## A table of density and volume per atom for crystals of space group I-42d

This table lists the density and volume per atom of 14 crystals of space group I-42d. The values were calculated with PBE in VASP 6.6.1.

| crystal | density (g/cm³) | volume per atom (Å³) |
|---|---|---|
| PbTe2 | 6.48 | 39.52 |
| CdSnAs2 | 5.36 | 29.49 |
| ZnCdSe2 | 5.24 | 26.59 |
| CdGeAs2 | 5.28 | 26.34 |
| P | 2.06 | 24.91 |
| CdSb2C | 6.28 | 24.33 |
| PbO2 | 5.54 | 23.91 |
| ZnSnP2 | 4.39 | 23.24 |
| CdSiP2 | 3.88 | 21.69 |
| InBAs2 | 5.62 | 20.35 |
| ZnSiP2 | 3.34 | 19.34 |
| Ga2SbN | 6.02 | 18.99 |
| Ga2AsN | 5.64 | 16.80 |
| Ga2PN | 4.86 | 15.77 |

The highest density in the table belongs to PbTe2 (6.48 g/cm³). The lowest density belongs to P (2.06 g/cm³). I could not find a clear trend between the volume per atom and the density in this table. Mass per atom over volume per atom gives the density. In our units these are u and Å³. The factor 1.6605 turns the quotient into g/cm³.

Densities from PBE are usually slightly too low. This is because its volumes are slightly larger than measured.